**The band gap and effective electron mass of crystals that contain arsenic**

For this report I calculated the band gap and effective electron mass of 9 crystals that contain arsenic with PBE, using CP2K 2026.2, and the results are collected in the table. Before these calculations, I had relaxed the crystal structures with PBEsol.

\begin{tabular}{lrr}
\hline
crystal & band gap (eV) & electron mass (mₑ) \\
\hline
In3AsP2 (Cc) & 0.3 & 0.03 \\
Sc4AlGaAs6 (P3m1) & 0.9 & 0.13 \\
Cs4MnAs2Cl12 (R-3m) & 1.8 & 0.54 \\
AlGaInAs3 (Cm) & 0.6 & 0.04 \\
Ba3AlAs3 (Cmce) & 0.6 & 0.62 \\
Al2Ga3Sb4As (Imm2) & 0.3 & 0.04 \\
Al2In3As2P3 (Cm) & 0.9 & 0.08 \\
AlAsO4 (P-42\_1m) & 1.6 & 0.33 \\
Al4As3PO16 (I-4) & 4.4 & 0.65 \\
\hline
\end{tabular}

I found the largest effective electron mass for Al4As3PO16, at 0.65 mₑ, while the smallest belongs to In3AsP2, at 0.03 mₑ. Crystals with a larger effective electron mass mostly have a larger band gap as well, though this is a tendency and not a strict rule. For Ba3AlAs3 and Sc4AlGaAs6, the relation is reversed. The effective electron mass of Ba3AlAs3 is larger (0.62 mₑ against 0.13 mₑ), but its band gap is smaller (0.6 eV against 0.9 eV). I should mention that PBE usually gives band gaps that are smaller than the measured values.